Minimum direct gaps of crystals that contain cadmium

For 8 crystals that contain cadmium, the table reports the minimum direct gaps, computed at the PBE+D3(BJ) level in ABINIT. All calculations start from structures previously relaxed with PBEsol. The mean atomic mass is determined by the formula and is therefore independent of the method used.

| crystal | mean atomic mass (u) | minimum direct gap (eV) |
|---|---|---|
| MgCd5S6 (P3m1) | 64.9 | 1.41 |
| MgCd2Se3 (I-4m2) | 81.0 | 1.19 |
| MgCd5Te6 (P3m1) | 112.7 | 0.97 |
| Cd3SeS2 (I-4m2) | 80.1 | 0.89 |
| MgCd5Se6 (P3m1) | 88.3 | 0.85 |
| Cd4TeS3 (P-43m) | 84.2 | 0.74 |
| MgZnCd2O4 (Cm) | 47.3 | 0.46 |
| Cd2HgS3 (P3m1) | 86.9 | 0.44 |

The minimum direct gap does not follow the mean atomic mass in any evident way within this set. A similar mean atomic mass does not imply a similar minimum direct gap: MgCd5Se6 (88.3 u, 0.85 eV) and Cd2HgS3 (86.9 u, 0.44 eV) are an example.